This table gives the defect formation energy, outward shift of the neighbours and maximum shift of a host atom of 11 point defects in crystals that contain nickel, as obtained from SevenNet-0 calculations carried out in SevenNet 0.13.0.

```
crystal	crystal structure	defect	defect formation energy (eV)	mean outward shift of neighbours (Å)	max. shift of a host atom (Å)
Co3NiSi8	Pmmm	Si vacancy (next to 3 Co, 1 Ni and 6 Si), cell of 23 atoms	1.13	-0.018	0.26
Al6Co3NiRu2	Pmmm	Al vacancy (next to 6 Al, 4 Co, 2 Ni and 2 Ru), cell of 23 atoms	3.38	-0.018	0.09
CoNi3Si8	Cmmm	Ni vacancy (site 1 of 2), cell of 23 atoms	2.04	-0.084	0.14
Al6Co2Ni3Ir	I4/mmm	Al vacancy (14-fold site), cell of 23 atoms	2.29	-0.006	0.08
ZnNi2Cu	Heusler	Ni vacancy, cell of 31 atoms	0.57	-0.089	0.10
NiSb2	Pnnm	Sb vacancy, cell of 23 atoms	1.02	0.189	0.27
Ni2PdPt	Pmmm	Pt vacancy, cell of 31 atoms	1.91	-0.047	0.09
Al3NiRh2	P-3m1	Ni-on-Rh antisite, cell of 36 atoms	0.97	-0.031	0.09
NiPtMo	Imm2	Pt-on-Ni antisite, cell of 27 atoms	-0.10	0.038	0.08
Ni3PdRu4Si4	Pm	Si vacancy (next to 6 Ni, 1 Pd and 2 Ru), cell of 23 atoms	2.85	-0.024	0.26
MnInNi2	Heusler	Mn vacancy, cell of 31 atoms	0.97	0.087	0.11
```

The largest outward shift of the neighbours in the table belongs to the Sb vacancy in NiSb2, with 0.189 Å, and the smallest outward shift of the neighbours to the Ni vacancy in ZnNi2Cu, with −0.089 Å. We find no clear connection between the defect formation energy and the outward shift of the neighbours for these crystals.

The defects are neutral, and their energies refer to atoms exchanged with the pure elements.